With PBEsol in VASP, the mean nearest-neighbour distance and work function were calculated for 12 films with (10-10) faces that contain strontium. The results are listed in the table.

| crystal | crystal structure | film | mean nearest-neighbour distance (Å) | work function (eV) |
|---|---|---|---|---|
| BaSr(10-10) | – | 7 Å, Ba at the surface | 4.11 | 2.421 |
| Sr(10-10) | – | 7 Å, Sr at the surface | 4.06 | 2.574 |
| Sr5Mg(10-10) | R32 | 4.0 Å | 3.82 | 2.602 |
| SrCa(10-10) | – | 7 Å, Ca at the surface | 3.82 | 2.623 |
| SrLa(10-10) | – | 7 Å, La at the surface | 3.73 | 2.616 |
| SrMg2(10-10) | P6_3/mmc | 16.7 Å | 3.31 | 2.847 |
| SrCaMg4(10-10) | P6_3mc | 16.5 Å | 3.27 | 3.005 |
| SrIn2(10-10) | – | 9 Å, In at the surface | 3.18 | 4.264 |
| SrMgIn(10-10) | – | 9 Å, Mg at the surface | 3.17 | 3.655 |
| SrInHg(10-10) | – | 9 Å, Hg at the surface | 3.15 | 4.002 |
| SrInBi(10-10) | – | 9 Å, Bi at the surface | 3.12 | 4.056 |
| SrAg4Sb2(10-10) | R-3m | 4.1 Å | 2.79 | 3.874 |

- A tendency is seen between work function and mean nearest-neighbour distance. Where the work function is larger, the mean nearest-neighbour distance is mostly smaller.
- Against this tendency, the mean nearest-neighbour distance of SrIn2(10-10) (3.18 Å) is larger than that of SrAg4Sb2(10-10) (2.79 Å), although SrIn2(10-10) has a larger work function (4.264 eV against 3.874 eV).
- Of all entries, the work function of SrIn2(10-10) is largest (4.264 eV). That of BaSr(10-10) is smallest (2.421 eV).